**The minimum direct gaps of crystals of two elements**

Calculations with MN12-SX in VASP 6.6.1 give the minimum direct gaps of the 7 crystals of two elements listed in the table below. The crystal structures had been relaxed beforehand with another method, r2SCAN. Unlike the other columns, the mean atomic mass is not calculated but follows from the formula alone.

| crystal | mean atomic mass (u) | minimum direct gap (eV) |
|---|---|---|
| HfO2 (Pca2_1) | 70 | 6.47 |
| ZrO2 (Pca2_1) | 41 | 5.97 |
| LiN3 (C2/m) | 12 | 5.65 |
| GeO2 (P3_121) | 35 | 5.26 |
| KN3 (R-3m) | 20 | 4.74 |
| GaN (rock salt) | 42 | 4.19 |
| Ga2Ru (Fddd) | 80 | 1.57 |

For the crystals at hand, the minimum direct gap does not follow the mean atomic mass in any recognisable way. The minimum direct gap spans a range from 1.57 eV for Ga2Ru up to 6.47 eV for HfO2.